The table below lists the density and volume per atom of 20 crystals of space group R-3m, calculated with MACE-MPA-0 in MACE. The mean atomic mass is not a calculated result. It follows directly from the formula.

| crystal | mean atomic mass (u) | density (g/cm³) | volume per atom (Å³) |
|---|---|---|---|
| CsIBr2 | 104.90 | 4.07 | 42.8 |
| GeSn4 | 109.49 | 5.48 | 33.2 |
| Pb7Se5S2 | 136.38 | 7.71 | 29.4 |
| LuTlS2 | 110.87 | 7.22 | 25.5 |
| Al4Ge | 36.11 | 2.38 | 25.2 |
| KLuS2 | 69.55 | 4.60 | 25.1 |
| GeSnSe2 | 87.32 | 5.79 | 25.0 |
| LiErSe2 | 83.04 | 6.00 | 23.0 |
| Ca2BrN | 43.52 | 3.50 | 20.6 |
| Ba3Nb2O8 | 55.83 | 5.05 | 18.4 |
| YAuO2 | 79.47 | 7.72 | 17.1 |
| Hf2FePt3 | 166.34 | 16.55 | 16.7 |
| Mn2GaTlNi4 | 77.34 | 9.53 | 13.5 |
| KGaO2 | 35.20 | 4.66 | 12.5 |
| Co2Ni4Pd | 65.58 | 9.31 | 11.7 |
| TaNb3N4 | 64.46 | 9.69 | 11.0 |
| Mn2Fe5 | 55.59 | 8.49 | 10.9 |
| Mg6SnO7 | 26.90 | 4.23 | 10.6 |
| Mg4CuO5 | 24.08 | 4.12 | 9.7 |
| LiCoO2 | 24.47 | 4.78 | 8.5 |

In most cases a crystal with a higher mean atomic mass than another also has a larger volume per atom. An exception is Hf2FePt3: its mean atomic mass is higher than that of Al4Ge (166.34 u against 36.11 u), yet its volume per atom is smaller (16.7 Å³ against 25.2 Å³). The largest volume per atom in the table belongs to CsIBr2 (42.8 Å³), the smallest to LiCoO2 (8.5 Å³). Take the 3 crystals that contain germanium. Their mean volume per atom is 27.8 Å³, against 18.1 Å³ for the others.